Table of crystals of three elements: quasiparticle mass enhancement and Sommerfeld coefficient

With PBEsol+DMFT in w2dynamics, the quasiparticle mass enhancement and Sommerfeld coefficient were calculated for 15 crystals of three elements. The results are listed in the table. Before these calculations, the structures had been relaxed with PBEsol. The DMFT results are for the paramagnetic state at 600 K. The column of mean atomic mass comes from the formula, not from the calculations.

| crystal | structure | mass enhancement | mean atomic mass (u) | Sommerfeld coefficient γ (mJ/(K²·mol of atoms)) |
|---|---|---|---|---|
| CaCo2O6 | P-31m | 2.78 | 28.2 | 9.58 |
| TiVSi4 | F222 | 1.15 | 35.2 | 0.95 |
| PdCN2 | P6_3/mmc | 1.24 | 36.6 | 0.93 |
| HfV3C4 | Pm-3m | 1.19 | 47.4 | 1.46 |
| TaV3C4 | Pm-3m | 1.19 | 47.7 | 1.52 |
| FeCo3Si2 | C2/m | 1.87 | 48.1 | 5.82 |
| AlCo3Ni4 | P2/m | 2.21 | 54.8 | 12.46 |
| TiIn3C3 | P6_3/mmc | 1.18 | 61.2 | 1.62 |
| NdAl2Ni | Cmcm | 1.04 | 64.2 | 1.59 |
| Ta3V2N5 | P-6m2 | 1.18 | 71.5 | 0.19 |
| Nb3Co4Ag | R-3m | 1.69 | 77.8 | 5.07 |
| Co3Ni2Pt | I4_1/amd | 2.68 | 81.5 | 21.53 |
| PdSnBr6 | R-3 | 1.28 | 88.1 | 1.96 |
| Co2NiPt | Amm2 | 2.38 | 92.9 | 20.36 |
| Hf5NbC3 | P31m | 1.02 | 113.5 | 1.94 |

Of all entries, the quasiparticle mass enhancement of CaCo2O6 is largest (2.78). That of Hf5NbC3 is smallest (1.02). In most cases, a larger Sommerfeld coefficient goes with a larger quasiparticle mass enhancement. Exceptions may occur. Against this tendency, the quasiparticle mass enhancement of Hf5NbC3 (1.02) is smaller than that of PdCN2 (1.24), although Hf5NbC3 has a larger Sommerfeld coefficient (1.94 mJ/(K²·mol of atoms) against 0.93 mJ/(K²·mol of atoms)). Of these crystals, 6 contain cobalt. Their mean quasiparticle mass enhancement is 2.27. For the others, it is 1.16.